**Films with (11-20) faces: density of states near the Fermi level and surface energy**

For 8 films with (11-20) faces, the density of states near the Fermi level and surface energy were computed at the r2SCAN level with the unnamed code. The results are collected in the table.

```
crystal           crystal structure    film  DOS within 0.2 eV of the Fermi level (states/eV per atom)  surface energy (J/m²)
RuMo(11-20)                 WC type   6.8 Å                                                      1.124                  2.810
Y4InAgHg2(11-20)               R-3m  10.3 Å                                                      0.917                  1.003
ThPb(11-20)                    R-3m   8.7 Å                                                      0.713                  0.921
V3Al2WC2(11-20)                P3m1   5.8 Å                                                      0.664                  2.926
TiV2C2(11-20)                  R-3m   7.3 Å                                                      0.586                  3.454
Pd2Te3(11-20)                   R-3  10.6 Å                                                      0.464                  0.382
HfWN2(11-20)                  P-6m2   8.7 Å                                                      0.459                  2.647
ZrNb3C4(11-20)                 R-3m   6.4 Å                                                      0.405                  3.231
```

Among the crystals listed, TiV2C2(11-20) has the highest surface energy, at 3.454 J/m², and Pd2Te3(11-20) the lowest, at 0.382 J/m². No clear relation between the density of states near the Fermi level and the surface energy is apparent in this table.